Calculations with PBEsol, performed in VASP, provide the minimum optical phonon frequency, maximum zone-centre phonon frequency without LO shift and volume per atom of 12 crystals that contain hafnium, which are shown in the table.

```
crystal,min. optical phonon at Γ (cm⁻¹),"max. phonon at Γ, no LO shift (cm⁻¹)",volume per atom (Å³)
SrHfS3 (P3m1),85,357,22.7
HfNbO4 (P-4m2),60,657,10.5
Li8HfO6 (R-3),198,679,8.7
HfAl (Cmcm),88,400,18.5
HfWTe8 (P422),52,181,28.8
KLaHf2Se6 (P4/mmm),-83,271,27.0
Hf3Si3N8 (P-6),-107,966,13.4
ZrHf (R-3m),60,129,21.9
HfTaNbC3 (I4mm),143,648,11.3
NaLaHf2O6 (I-42m),-116,826,13.1
HfTaC2 (P4/nmm),112,626,11.5
HfInAu2 (Heusler),86,129,18.7
```

As a rule, though not without exceptions, the crystals whose maximum zone-centre phonon frequency without LO shift is higher are those whose volume per atom is smaller. Not every pair follows this rule. With 966 cm⁻¹ against 657 cm⁻¹, Hf3Si3N8 has a higher maximum zone-centre phonon frequency without LO shift than HfNbO4, but its volume per atom is larger: 13.4 Å³ compared with 10.5 Å³. Among the crystals in the table, HfWTe8 has the largest volume per atom, at 28.8 Å³, and Li8HfO6 the smallest, at 8.7 Å³. Imaginary phonon frequencies are listed in the table as negative numbers. Where such a value appears, the structure is not stable in the form given.